Crystals of two elements, calculated elastic constant C12, volume per atom and Fermi velocity

Calculated elastic constant C12, volume per atom and Fermi velocity of 15 crystals of two elements (WC, GPAW).

```
crystal    structure  C12 (GPa)  volume per atom (Å³)  mean Fermi velocity (×10⁵ m/s)
ZnAu       CsCl type      137.4                15.482                           15.24
MnFe       CsCl type      220.7                10.807                            3.17
LiPb       CsCl type       28.9                21.870                           14.14
WS3        ReO3 type       36.1                25.068                            5.44
CdO        rock salt      113.7                12.889                            2.29
LiZn       CsCl type       37.7                14.228                           10.52
Ti3Sn     Cu3Au type      119.4                17.415                            2.04
LaTe       rock salt       12.7                32.692                            6.50
ZnAg       CsCl type      110.5                15.209                           14.65
PtSe       rock salt       80.4                17.863                           10.99
TaC      zinc blende      185.9                13.807                            6.88
ZrZn3     Cu3Au type       90.7                16.087                            4.21
ZnIn       CsCl type       56.1                20.268                           15.40
VZn3      Cu3Au type      101.2                13.385                            3.73
NbZn3     Cu3Au type      100.1                14.613                            5.55
```

MnFe has the highest elastic constant C12 (220.7 GPa), LaTe the lowest elastic constant C12 (12.7 GPa). As the elastic constant C12 rises, the volume per atom mostly falls. Ti3Sn is an exception: its elastic constant C12 is higher than that of LiZn (119.4 GPa against 37.7 GPa), yet its volume per atom is larger (17.415 Å³ against 14.228 Å³).